# Crystals that contain oxygen: calculated mean nearest-neighbour distance, band gap and density

Listed below are 9 crystals that contain oxygen with their mean nearest-neighbour distance, band gap and density, all calculated with PBEsol+U using Quantum ESPRESSO.

| crystal | structure | mean nearest-neighbour distance (Å) | band gap (eV) | density (g/cm³) |
|---|---|---|---|---|
| ZnO | rock salt | 2.136 | 1.20 | 6.93 |
| PbTiO3 | Amm2 | 2.008 | 2.11 | 8.16 |
| LaTi2TaO8 | I-4m2 | 1.888 | 2.66 | 5.75 |
| Sr2HfTiO6 | Fm-3m | 2.137 | 2.83 | 6.45 |
| Ba2TiSnO6 | Fm-3m | 2.163 | 2.89 | 6.69 |
| SiGeO4 | Cmmm | 1.809 | 3.07 | 5.29 |
| TiGeO4 | P321 | 1.772 | 3.78 | 2.62 |
| Zr3HfO8 | P-43m | 2.079 | 4.11 | 7.35 |
| TiGeO4 | F-43m | 1.749 | 4.51 | 2.24 |

- A larger mean nearest-neighbour distance mostly goes with a higher density in this table.
- Sr2HfTiO6 and PbTiO3 are one exception to this tendency: Sr2HfTiO6 has the larger mean nearest-neighbour distance (2.137 Å against 2.008 Å), yet its density is lower (6.45 g/cm³ against 8.16 g/cm³).
- The tendency likewise fails for Ba2TiSnO6 and Zr3HfO8. With 2.163 Å, Ba2TiSnO6 exceeds Zr3HfO8 (2.079 Å) in mean nearest-neighbour distance, yet the density of Ba2TiSnO6 (6.69 g/cm³) is lower than that of Zr3HfO8 (7.35 g/cm³).
- The largest mean nearest-neighbour distance in the table belongs to Ba2TiSnO6, at 2.163 Å, and the smallest to TiGeO4 (F-43m), at 1.749 Å.